**Crystals that contain sulfur: formation energy, band gap and effective hole mass**

The formation energy, band gap and effective hole mass given here for 12 crystals that contain sulfur are calculated values, obtained with r2SCAN in GPAW.

| crystal | structure | formation energy (eV/atom) | band gap (eV) | hole mass (mₑ) |
|---|---|---|---|---|
| Ca2SO | P4/mmm | -2.54 | 2.79 | 0.81 |
| Lu2S3 | R-3c | -2.35 | 2.88 | 0.55 |
| Li2ScBiS4 | C2/m | -1.44 | 1.85 | 0.67 |
| CsS | P-62m | -1.15 | 1.87 | 2.03 |
| ZnAlGaS4 | I-4 | -1.07 | 3.48 | 0.56 |
| Zn2BeS3 | P3m1 | -1.04 | 3.40 | 0.46 |
| BeCd5Se3S3 | P3m1 | -0.74 | 1.21 | 0.41 |
| In2SeS | Pmn2_1 | -0.68 | 1.55 | 0.57 |
| LiAgS | half-Heusler | -0.60 | 0.68 | 0.26 |
| In2Ag2Te3S | C2 | -0.42 | 0.57 | 0.18 |
| Ga2GeS | I-42d | -0.39 | 1.18 | 0.26 |
| Ag3BiS3 | R3c | -0.23 | 1.08 | 0.48 |

A general tendency is observed for the formation energy to fall as the band gap rises. An exception is formed by ZnAlGaS4 and Ca2SO: ZnAlGaS4 has the larger band gap (3.48 eV against 2.79 eV), yet its formation energy is higher (-1.07 eV/atom against -2.54 eV/atom). With -0.23 eV/atom, the formation energy of Ag3BiS3 is the highest in the table. That of Ca2SO, -2.54 eV/atom, is the lowest. The 3 crystals that contain silver have a mean formation energy of -0.42 eV/atom, against -1.27 eV/atom for the remaining ones.